The data set covers 12 cadmium-doped crystals. For each crystal it gives change in volume per atom and distance to the site's neighbours, calculated with PBEsol using VASP 6.6.1.

| crystal | crystal structure | defect | change in volume (%) | mean distance to neighbours (Å) |
|---|---|---|---|---|
| GaIn2As2P | P3m1 | Cd-doped, cell of 24 atoms | −0.73 | 2.573 |
| MgSnO3 | R-3 | Cd-doped, cell of 40 atoms | 1.95 | 2.282 |
| GaInSb2 | R3m | Cd-doped, −1.5% biaxial strain in the (0001) plane, cell of 28 atoms | 0.68 | 2.765 |
| AlGaB2N4 | R3m | Cd-doped, cell of 32 atoms | 1.92 | 2.076 |
| LiHf2BiO6 | R3 | Cd-doped, cell of 40 atoms | 0.19 | 2.390 |
| Ag2F | CdI2 type | Cd-doped, cell of 27 atoms | 1.10 | 2.311 |
| InBP2 | P3m1 | Cd-doped, cell of 36 atoms | −1.08 | 2.451 |
| Al2Ga3InN6 | P3m1 | Cd-doped, cell of 48 atoms | 1.22 | 2.164 |
| Mg2Sc | P6_3/mmc | Cd-doped, cell of 24 atoms | −0.79 | 3.171 |
| Li11Mg | P-6m2 | Cd-doped, cell of 48 atoms | −1.24 | 3.007 |
| Ga3SbAsP | Imm2 | Cd-doped, cell of 30 atoms | 0.97 | 2.630 |
| LaScAl4 | Pmma | Cd-doped, cell of 24 atoms | 0.93 | 2.762 |

The change in volume per atom ranges from −1.24 % for Cd-doped Li11Mg to 1.95 % for Cd-doped MgSnO3. Where the distance to the site's neighbours is larger, the change in volume per atom is usually smaller. Cd-doped GaInSb2 and Cd-doped InBP2 run against this tendency. The distance to the site's neighbours of Cd-doped GaInSb2 is larger, at 2.765 Å against 2.451 Å. Yet its change in volume per atom is larger, at 0.68 % against −1.08 %. The 3 crystals that contain aluminium have a mean change in volume per atom of 1.36 %. The others have a mean of 0.12 %.